### Calculated band gap and maximum atomic spin moment of crystals of space group P-3m1 that contain sulfur

The band gap and maximum atomic spin moment of 7 crystals of space group P-3m1 that contain sulfur were calculated with r2SCAN, using VASP 6.6.1, and are collected in the table. All structures were first relaxed using PBEsol.

| crystal | band gap (eV) | max. spin moment of an atom (μB) |
|---|---|---|
| Gd2SO2 | 3.0 | 6.752 |
| MnZnS2 | 0.6 | 4.374 |
| LiCrS2 | 1.5 | 3.000 |
| Nd2SO2 | 1.4 | 2.662 |
| Pr2SO2 | 0.0 | 1.836 |
| Ba2VGeS6 | 0.1 | 1.094 |
| Ce2SO2 | 0.0 | 0.892 |

There is a general tendency for the band gap to increase with the maximum atomic spin moment. The tendency does not hold for MnZnS2 and LiCrS2. Although MnZnS2 has the larger maximum atomic spin moment of the two (4.374 μB, 3.000 μB), its band gap of 0.6 eV is smaller than the 1.5 eV of LiCrS2. Of all the entries, Gd2SO2 has the largest maximum atomic spin moment, at 6.752 μB. The smallest is that of Ce2SO2, at 0.892 μB.